### Calculated band gap and electronic permittivity for crystals of three elements

The table lists 6 crystals of three elements together with their band gap and electronic permittivity. All values were calculated with r2SCAN+D3(BJ) in the unnamed plane-wave code. Before these calculations, each structure had been relaxed with r2SCAN.

```
crystal,structure,band gap (eV),electronic relative permittivity
Ga4AsP3,R3m,1.65,9.8
AlAgS2,P6_3/mmc,2.12,6.4
SrTiO3,I4/mcm,2.31,5.6
LiAlO2,R3m,2.80,2.9
Si3Ge3N8,Cc,3.88,4.4
LiTaO3,R3c,4.36,4.6
```

Of all the crystals here, Ga4AsP3 has the highest electronic permittivity, with 9.8. The lowest electronic permittivity is found for LiAlO2, with 2.9. Most crystals with a higher electronic permittivity have a smaller band gap. This is a tendency, not a strict rule.

LiTaO3 and LiAlO2 go against this tendency. LiTaO3 has the higher electronic permittivity of the two (4.6 and 2.9), but its band gap of 4.36 eV is larger than that of LiAlO2, which is 2.80 eV. It helps to look at a subset. Among the crystals, 3 contain oxygen. Their mean electronic permittivity is 4.4, against 6.9 for the remaining ones.